# Minimum direct gaps of crystals that contain niobium: calculated values

Listed below are 9 crystals that contain niobium with their minimum direct gaps, calculated in VASP at the G0W0@PBE level. Before these calculations, all structures had been relaxed with PBEsol. The mean atomic mass is taken from the formula, not calculated.

```
crystal,mean atomic mass (u),minimum direct gap (eV)
LiNbO3 (R3c),30,5.0
NbAlO4 (P-4m2),31,3.6
NaNbO3 (Amm2),33,4.3
Li2TaNbO6 (I4mm),38,3.6
YNbO4 (P-4m2),41,3.2
K2TaNbO6 (P4/mmm),45,3.1
NbInO4 (P2/c),45,4.9
AgNbO3 (cubic perovskite),50,2.8
TaNb3N4 (C2),64,0.9
```

As a tendency, the crystals with the larger minimum direct gaps have the lower mean atomic masses. Compared with NbAlO4, NbInO4 has a larger minimum direct gap (4.9 eV against 3.6 eV) but a mean atomic mass that is higher (45 u against 31 u). This pair runs against the tendency. The minimum direct gap is largest for LiNbO3, at 5.0 eV, and smallest for TaNb3N4, at 0.9 eV.